Below are 13 crystals that contain ruthenium. The columns give their volume per atom, formation energy and density. These values come from PET-MAD-S 1.6 calculations in UPET.

| crystal | structure | volume per atom (Å³) | formation energy (eV/atom) | density (g/cm³) |
|---|---|---|---|---|
| Ti3Al2RuN2 | P3m1 | 13.0 | −0.9558 | 5.2 |
| Al2Ru | I4/mmm | 13.8 | −0.7473 | 6.2 |
| LaYRu6Si4 | P6/mmm | 16.3 | −0.6756 | 8.0 |
| Ru2Si3 | P-4c2 | 13.8 | −0.5954 | 6.9 |
| LuRuB | P-62m | 14.0 | −0.5212 | 11.3 |
| Ti2NbRu4W | Pmmm | 14.9 | −0.4334 | 10.8 |
| Nb3Ru | Fm-3m | 16.8 | −0.1961 | 9.4 |
| TaNb2Ru9 | P4/mmm | 14.6 | −0.1593 | 12.1 |
| ZnRuP2 | R3m | 18.7 | −0.1525 | 5.1 |
| TaRu2 | P6_422 | 15.4 | −0.1332 | 13.8 |
| NbRu2Mo | P4/mmm | 15.2 | −0.0389 | 10.7 |
| Ru2Mo | C2/c | 14.2 | 0.0051 | 11.6 |
| PtRu3 | Imm2 | 13.9 | 0.0415 | 14.9 |

PtRu3 has the highest formation energy in the table, at 0.0415 eV/atom. Ti3Al2RuN2 has the lowest, at −0.9558 eV/atom. The formation energy mostly grows with the density. A few crystals may break this pattern. An exception: LaYRu6Si4 has a density of 8.0 g/cm³, above the 5.1 g/cm³ of ZnRuP2. Its formation energy, −0.6756 eV/atom, is lower than the −0.1525 eV/atom of ZnRuP2.